This table collects our revTPSS results for the density, effective electron mass and formation energy of 8 crystals that contain scandium. We run all calculations in VASP.

| crystal | structure | density (g/cm³) | electron mass (mₑ) | formation energy (eV/atom) |
|---|---|---|---|---|
| YScB2S6 | R-3 | 2.80 | 0.945 | -1.161 |
| ScInN2 | P3m1 | 5.14 | 0.174 | -0.762 |
| Y2ScAlN4 | P-42m | 4.18 | 0.316 | -1.350 |
| Sc2CdS4 | spinel | 3.49 | 0.264 | -1.611 |
| LaScB2S6 | R-3 | 2.99 | 1.043 | -1.166 |
| Sc4AlGaN6 | Cmmm | 4.62 | 0.227 | -1.487 |
| Sc3In2N5 | I4/mmm | 6.00 | 0.256 | -1.102 |
| ScInB2S6 | R-3 | 3.19 | 0.776 | -0.765 |

We see effective electron mass and density move in opposite directions in most rows: a crystal with a larger effective electron mass usually has a lower density. The tendency does not hold for Y2ScAlN4 and Sc2CdS4. Although Y2ScAlN4 has the larger effective electron mass of the two, 0.316 mₑ against 0.264 mₑ, its density of 4.18 g/cm³ is higher than the 3.49 g/cm³ of Sc2CdS4. Sc3In2N5 has the highest density in the table, 6.00 g/cm³, and YScB2S6 has the lowest density, 2.80 g/cm³.